### Maximum zone-centre phonon frequency without LO shift, Debye temperature and elastic constant C11 of crystals that contain carbon

Each row of the table is one of 17 crystals that contain carbon. The columns give the maximum zone-centre phonon frequency without LO shift, Debye temperature and elastic constant C11. These are results of PET-OMat-S calculations in UPET.

```
crystal	structure	max. phonon at Γ, no LO shift (cm⁻¹)	elastic Debye temperature (K)	C11 (GPa)
GePb4C3	P-4m2	468	219.42	109.89
Zr4Al2CN	P-3m1	575	500.89	232.05
Zr2NbCN2	I4mm	581	644.92	428.18
Ti4Cr2CN	P-3m1	596	306.65	215.53
Hf5CN4	I4/m	606	484.23	483.62
TiCo3C	Pm-3m	617	455.87	384.89
NbSnPbC	P3m1	626	213.23	101.05
Ti2SiC	R-3m	630	613.70	281.23
HfTi2C3	P-3m1	671	675.53	457.16
ScNbC2	R-3m	673	769.10	440.47
ZrTiC2	P-3m1	680	768.64	446.63
Hf6TaC4N3	R3m	682	505.46	460.08
TiMoC	P3m1	683	513.17	393.37
Ti4VC5	R-3m	693	891.00	476.18
Ta2W3CN4	P3m1	699	524.87	616.88
V4WCN4	P3m1	711	811.79	627.58
ZrCr3CN3	P3m1	731	746.13	376.39
```

The highest Debye temperature in the table belongs to Ti4VC5, at 891.00 K. The lowest belongs to NbSnPbC, at 213.23 K. The maximum zone-centre phonon frequency without LO shift and the Debye temperature tend to rise together. There may be exceptions.

Not every pair follows the trend. For NbSnPbC, the maximum zone-centre phonon frequency without LO shift is 626 cm⁻¹ and the Debye temperature is 213.23 K. For Zr4Al2CN, they are 575 cm⁻¹ and 500.89 K. So NbSnPbC has the higher maximum zone-centre phonon frequency without LO shift but the lower Debye temperature. The maximum zone-centre phonon frequency without LO shift of TiMoC is 683 cm⁻¹, close to the 693 cm⁻¹ of Ti4VC5. Yet the Debye temperature of TiMoC is 513.17 K, while that of Ti4VC5 is 891.00 K.